For each of 13 films that contain ruthenium, the work function, mean nearest-neighbour distance and surface energy were calculated with r2SCAN in the unnamed code and entered in the table below.

```
crystal,crystal structure,film,work function (eV),mean nearest-neighbour distance (Å),surface energy (J/m²)
Al2RhRu(110),P4/mmm,6.3 Å,4.74,2.55,2.378
Ti4AlRu5(101),P4/mmm,8.9 Å,3.56,2.49,3.103
LuRu2Si2(100),I4/mmm,6.2 Å,4.47,2.48,2.403
LuRuB4(010),Pbam,17.1 Å,4.49,1.95,3.094
TaNbRu2(110),P4/mmm,8.6 Å,4.69,2.64,2.564
TiAl5Ru6(010),Cmmm,12.7 Å,4.72,2.57,2.423
Sc3RuC4(100),Immm,4.9 Å,3.61,1.84,2.349
Rh2Ru5(100),C2/m,4.4 Å,4.69,2.50,2.807
Al2Ru(100),Fddd,8.2 Å,4.66,2.49,2.596
PtRu3(100),Imm2,8.1 Å,4.77,2.58,3.102
RuB2(100),Pmmn,8.6 Å,5.04,1.88,2.691
Nb7Ru(100),I4/mmm,11.4 Å,4.45,2.74,2.401
Al5CoRu4(101),P4/mmm,11.6 Å,3.92,2.50,2.774
```

As far as this table goes, the surface energy does not follow the work function in any clear way. Al2RhRu(110) and PtRu3(100) have almost the same work function (4.74 eV and 4.77 eV) but a clearly different surface energy (2.378 J/m² and 3.102 J/m²).